Calculated effective electron mass and effective hole mass for crystals that contain boron

For 6 crystals that contain boron, the table reports the effective electron mass and effective hole mass, computed at the revPBE level in SIESTA. The geometries used here were obtained from an earlier relaxation with PBEsol. Mean atomic masses are included for reference. They follow from the formula of each crystal. These calculations do not indicate which of the crystals can actually be made. Some of the entries exist only on paper.

| crystal | structure | electron mass (mₑ) | hole mass (mₑ) | mean atomic mass (u) |
|---|---|---|---|---|
| Ga4InBN6 | Cm | 0.2 | 0.498 | 40.71 |
| B2SbAs | R3m | 0.3 | 0.227 | 54.58 |
| B2SbP | R3m | 0.3 | 0.257 | 43.59 |
| B4Sb2AsP | R3m | 0.3 | 0.238 | 49.08 |
| Sc2In2BN5 | R3m | 0.4 | 0.677 | 40.04 |
| B2CS | R3m | 0.4 | 0.422 | 16.42 |

Sc2In2BN5 shows the largest effective hole mass in the set, 0.677 mₑ, while B2SbAs shows the smallest, 0.227 mₑ. Across the table, the effective hole mass mostly falls as the mean atomic mass rises, though not in every case. One case that departs from this is Ga4InBN6, whose mean atomic mass of 40.71 u exceeds the 16.42 u of B2CS, while its effective hole mass of 0.498 mₑ is larger than the 0.422 mₑ of B2CS.